### Density of states near the Fermi level and Fermi velocity across crystals that contain iridium

The table below lists the density of states near the Fermi level and Fermi velocity of 13 crystals that contain iridium, calculated with WC in FLEUR MaX-R8.1. The structures were not relaxed with the method used for these calculations. They come from an earlier relaxation with PBEsol. The mean atomic mass depends only on the formula, so it is not a result of the calculations.

```
crystal,structure,DOS within 0.2 eV of the Fermi level (states/eV per atom),mean Fermi velocity (×10⁵ m/s),mean atomic mass (u)
PtIr,P4/mmm,1.36,4.6,194
NiIrRu,I4mm,1.31,3.6,117
IrTeO,P3m1,1.02,2.4,112
GdIr3,Cu3Au type,1.02,4.3,183
ScIr3,Cu3Au type,1.01,4.1,155
Ag2RhIr,P3m1,0.89,3.9,128
IrRu,P4/mmm,0.89,7.1,147
TiAlNiIr,P4mm,0.82,3.4,81
AlCuIr,half-Heusler,0.45,5.0,94
IrSn2,fluorite,0.44,7.6,143
AlNiCuIr,Pmmm,0.43,3.8,85
Al3Ir,R-3m,0.40,6.3,68
Al2CoIr,P4/mmm,0.31,4.0,76
```

The density of states near the Fermi level ranges from 0.31 states/eV per atom for Al2CoIr to 1.36 states/eV per atom for PtIr. On the whole, the higher the mean atomic mass, the higher the density of states near the Fermi level. ScIr3 goes against the trend when set beside NiIrRu. Its mean atomic mass is higher, 155 u against 117 u, while its density of states near the Fermi level is lower, 1.01 states/eV per atom against 1.31 states/eV per atom. Averaged over the 5 crystals that contain aluminium, the density of states near the Fermi level is 0.48 states/eV per atom. For the remaining crystals the mean is 0.99 states/eV per atom.